### Crystals that contain silicon and their calculated Young's modulus, bulk modulus and density

For 7 crystals that contain silicon, the Young's modulus, bulk modulus and density were calculated with LDA, using GPAW 26.7.0. The results are given in the table below.

```
crystal            Young's modulus (GPa)  bulk modulus (GPa)  density (g/cm³)
SiSe2 (I-42d)                      40.09                  27            4.231
ZrSi (rock salt)                  135.08                 127            5.314
CoSi2 (fluorite)                  201.80                 204            5.177
CoRuSi2 (P4/mmm)                  243.25                 266            7.980
ScZrCo4Si4 (Cmmm)                 273.50                 196            6.216
SiSnC2 (P-4m2)                    311.03                 184            5.631
WSiGe (I4mm)                      410.52                 220           11.344
```

The density broadly follows the Young's modulus: where the Young's modulus is higher, the density is mostly higher too. The tendency does not hold for every pair. For SiSnC2, the Young's modulus is higher than for CoRuSi2 (311.03 GPa and 243.25 GPa), but the density is lower (5.631 g/cm³ and 7.980 g/cm³). Among these crystals, the density of WSiGe is the highest, at 11.344 g/cm³. That of SiSe2 is the lowest, at 4.231 g/cm³.